For 10 crystals that contain sulfur, the mean nearest-neighbour distance, density and formation energy were calculated with PBE using CP2K, and the results are collected in the following table. Of the quantities in the table, the mean atomic mass is the one that follows from the formula rather than from a calculation.

```
crystal     structure  mean atomic mass (u)  mean nearest-neighbour distance (Å)  density (g/cm³)  formation energy (eV/atom)
WMoSO9           P2/m                  38.0                                 1.78              4.7                     -1.2745
InSbS2O2         Cmmm                  55.4                                 2.25              5.0                     -0.5879
Cu2ZnSnS4       I-42m                  54.9                                 2.35              4.4                     -0.4833
Li5TaS5          C2/m                  34.2                                 2.45              3.1                     -1.2125
Zn3Cd2TeS4        R3m                  67.7                                 2.45              4.6                     -0.6582
K2NbAgS4         Fddd                  50.9                                 2.61              2.9                     -1.0520
Hg2SeS             Cm                 128.1                                 2.64              7.3                     -0.1891
Cd6Te4SeS          P3                 108.0                                 2.73              5.3                     -0.5032
SnAs2Te2S2      I-4m2                  84.0                                 2.74              5.3                      0.0967
Na3SeS2        P4/mmm                  35.3                                 2.95              2.9                     -0.6179
```

On the whole, the density follows the mean atomic mass, with crystals of higher mean atomic mass mostly showing a higher density. The trend does not hold for every pair. For Cu2ZnSnS4 the mean atomic mass is 54.9 u, higher than the 38.0 u of WMoSO9, but the density of Cu2ZnSnS4 is 4.4 g/cm³, which is lower than the 4.7 g/cm³ found for WMoSO9. Although the atoms of Cu2ZnSnS4 are heavier than those of WMoSO9, Cu2ZnSnS4 is the less dense of the two. This is because its volume per atom is larger, 20.7 Å³ compared with 13.4 Å³, and density is mean atomic mass divided by volume per atom.

These calculations do not settle whether every crystal listed can be made, and some of them have so far existed only on paper.